### Point defects in crystals that contain carbon: outward shift of the neighbours, density of states near the Fermi level and maximum shift of a host atom

Below are outward shift of the neighbours, density of states near the Fermi level and maximum shift of a host atom of 14 point defects in crystals that contain carbon. All values were calculated with PBE in VASP.

```
crystal     crystal structure                                                                                      defect  mean outward shift of neighbours (Å)  DOS within 0.4 eV of the Fermi level (states/eV per atom)  max. shift of a host atom (Å)
ZrHfCN                    R3m                 Zr-on-Hf antisite, +2% biaxial strain in the (0001) plane, cell of 28 atoms                                  0.02                                                        0.3                          0.031
Si3Ge2SnC2               P3m1                                           Si-on-Ge antisite (3-fold site), cell of 32 atoms                                 -0.03                                                        0.1                          0.036
ZrHf7C8                P4/mmm                                                   C vacancy (site 2 of 4), cell of 31 atoms                                  0.07                                                        0.2                          0.073
TaC                 rock salt                                                                 C vacancy, cell of 31 atoms                                  0.04                                                        0.3                          0.045
SiC                      Imm2                                            C-on-Si antisite (site 1 of 3), cell of 30 atoms                                 -0.16                                                        0.0                          0.426
Ta3NbC4                  R-3m                                         C vacancy (next to 3 Nb and 3 Ta), cell of 31 atoms                                  0.06                                                        0.3                          0.065
Hf4C3N                   R-3m                                             N-on-C antisite (site 2 of 2), cell of 32 atoms                                  0.01                                                        0.2                          0.020
Si2GeSnC2                P3m1                                           Ge-on-Si antisite (next to 4 C), cell of 24 atoms                                  0.10                                                        0.1                          0.109
Zr2Hf3C2N3                 Cm                                                  Hf vacancy (site 3 of 3), cell of 29 atoms                                  0.13                                                        0.2                          0.147
Si3C                    P-4m2                                                                 C vacancy, cell of 31 atoms                                 -0.07                                                        0.2                          0.328
Ta2VC3                  P-3m1                                                                 V vacancy, cell of 23 atoms                                  0.04                                                        0.3                          0.100
TaNbCN                   P3m1                                                           C-on-N antisite, cell of 36 atoms                                  0.00                                                        0.5                          0.013
TaSiC2                   P3m1  C-on-Si antisite (site 1 of 2), +1.5% biaxial strain in the (0001) plane, cell of 32 atoms                                 -0.21                                                        0.3                          0.224
TaSi3C4                  P3m1                                           Ta-on-Si antisite (site 1 of 3), cell of 32 atoms                                  0.12                                                        0.2                          0.125
```

Maximum shift of a host atom and outward shift of the neighbours are not clearly related here. Outward shift of the neighbours is largest for the Hf vacancy in Zr2Hf3C2N3 (0.13 Å) and smallest for the C-on-Si antisite in TaSiC2 (-0.21 Å).